We calculated the volume per atom and electron mean free path at 300 K of 8 crystals of space group P4/mmm with PBEsol in the unnamed code. The table gives the values. The mean atomic mass was taken from the chemical formula and was not calculated.

```
crystal   volume per atom (Å³)  mean atomic mass (u)  electron mean free path at 300 K (nm)
LiMg                     19.88                 15.62                                   15.6
TaW3                     16.09                183.12                                   25.5
TaMo5                    15.66                110.12                                   15.5
NiIr3                    13.18                158.84                                    7.0
AlCuRh2                  12.80                 74.09                                    6.7
Al3Ni2Ru                 12.28                 49.90                                   15.5
HfTiCN                   10.77                 63.09                                    7.4
ZrTi3N4                  10.03                 36.36                                    3.5
```

- A larger volume per atom tended to go with a longer electron mean free path at 300 K in this set.
- NiIr3 did not follow this tendency. Its volume per atom was larger than that of Al3Ni2Ru (13.18 Å³ against 12.28 Å³), yet its electron mean free path at 300 K was shorter, at 7.0 nm against 15.5 nm.
- The longest electron mean free path at 300 K in the table was found for TaW3 (25.5 nm), the shortest electron mean free path at 300 K for ZrTi3N4 (3.5 nm).